# Point defects in crystals that contain antimony and their defect formation energy and maximum shift of a host atom

For 9 point defects in crystals that contain antimony, the defect formation energy and maximum shift of a host atom were calculated with PBEsol, using VASP. The results are given in the following table.

| crystal | crystal structure | defect | defect formation energy (eV) | max. shift of a host atom (Å) |
|---|---|---|---|---|
| Mg3Sb2P4 | P-43m | Sb vacancy (site 2 of 2), cell of 35 atoms | 0.30 | 0.22 |
| In7Au4Sb | Amm2 | In vacancy (site 2 of 5), cell of 23 atoms | 0.95 | 0.14 |
| Ga4InSb5 | R3m | H interstitial, cell of 31 atoms | 1.19 | 0.56 |
| Sb4AsTe4Br | – | Te vacancy (site 2 of 4), sheet, cell of 19 atoms | 1.42 | 0.79 |
| Al4BSbAs4 | Imm2 | Al vacancy (site 2 of 4), cell of 29 atoms | 1.62 | 0.50 |
| FeNi6Sb | P4/mmm | Ni vacancy (next to 4 Fe and 8 Ni), cell of 31 atoms | 2.05 | 0.05 |
| Al3In3Sb4As2 | P3m1 | Al vacancy (site 2 of 3), cell of 47 atoms | 2.48 | 0.61 |
| Zr2CuSb3 | P-4m2 | Zr vacancy, cell of 23 atoms | 3.03 | 0.20 |
| NaSbO3 | R-3 | Sb vacancy, cell of 39 atoms | 13.37 | 0.40 |

Ordering the crystals by defect formation energy did not bring their maximum shift of a host atom into any evident pattern. Among these crystals, the Sb vacancy in Mg3Sb2P4 had the lowest defect formation energy (0.30 eV) and the Sb vacancy in NaSbO3 the highest (13.37 eV). The defects carried no charge, and their energies were referenced to the pure elements as the source and sink of atoms.